The table below lists the maximum gap near the Fermi level and maximum atomic spin moment of 7 point defects in crystals that contain oxygen, calculated with MS2 in VASP 6.6.1. The geometries used here come from an earlier relaxation with r2SCAN.

| crystal | crystal structure | defect | max. gap near the Fermi level (eV) | max. spin moment of an atom (μB) |
|---|---|---|---|---|
| MgZnO2 | R-3m | Li-doped, cell of 32 atoms | 2.67 | 0.1 |
| ZrO2 | Pca2_1 | 12.5% N | 1.80 | 0.5 |
| SiO2 | P4_12_12 | 25% Sb | 3.15 | 0.2 |
| Zr3HfO8 | Pmm2 | 12.5% N | 1.56 | 0.5 |
| TiGeO4 | I4_1/a | Nb-doped, cell of 24 atoms | 2.73 | 0.4 |
| MgZn2O3 | P-3m1 | Zn vacancy, cell of 23 atoms | 2.13 | 0.3 |
| LaNbO4 | I4_1/a | Nb interstitial, cell of 25 atoms | 2.48 | 0.4 |

In most cases, the crystal with the larger maximum gap near the Fermi level has the smaller maximum atomic spin moment. Compare Nb-doped TiGeO4 and the Zn vacancy in MgZn2O3: Nb-doped TiGeO4 has a larger maximum gap near the Fermi level, 2.73 eV against 2.13 eV, and still its maximum atomic spin moment of 0.4 μB is larger than the 0.3 μB of the Zn vacancy in MgZn2O3. SiO2 with 25% Sb has the largest maximum gap near the Fermi level in the table, 3.15 eV, and Zr3HfO8 with 12.5% N the smallest, 1.56 eV.